Calculated bulk modulus, elastic constant C33 and lattice parameter a across crystals of space group P-62m that contain silicon

We run UPET with PET-OMat-S on 10 crystals of space group P-62m that contain silicon and report their calculated bulk modulus, elastic constant C33 and lattice parameter a in the table.

```
crystal      bulk modulus (GPa)  C33 (GPa)  a (Å)
Cs3NbAl2Si3               29.57      37.90   7.53
W6Si2Ge                  246.62     298.03   7.11
NbWSi                    221.86     301.38   6.96
HfTiSi                   137.62     188.61   6.96
TiNbSi                   163.46     224.46   6.86
HfIrSi                   209.48     288.37   6.53
TaMnSi                   185.48     251.31   6.42
VPdSi                    156.71     176.41   6.38
AlRu3W3Si2               236.30     292.03   6.21
CoPdSi                   189.34     255.91   6.02
```

The lattice parameter a reaches its maximum for Cs3NbAl2Si3 (7.53 Å) and its minimum for CoPdSi (6.02 Å). We find no clear link between the bulk modulus and the lattice parameter a in this set. Splitting the table, we find a mean lattice parameter a of 7.12 Å for the 3 crystals that contain niobium and of 6.52 Å for all others.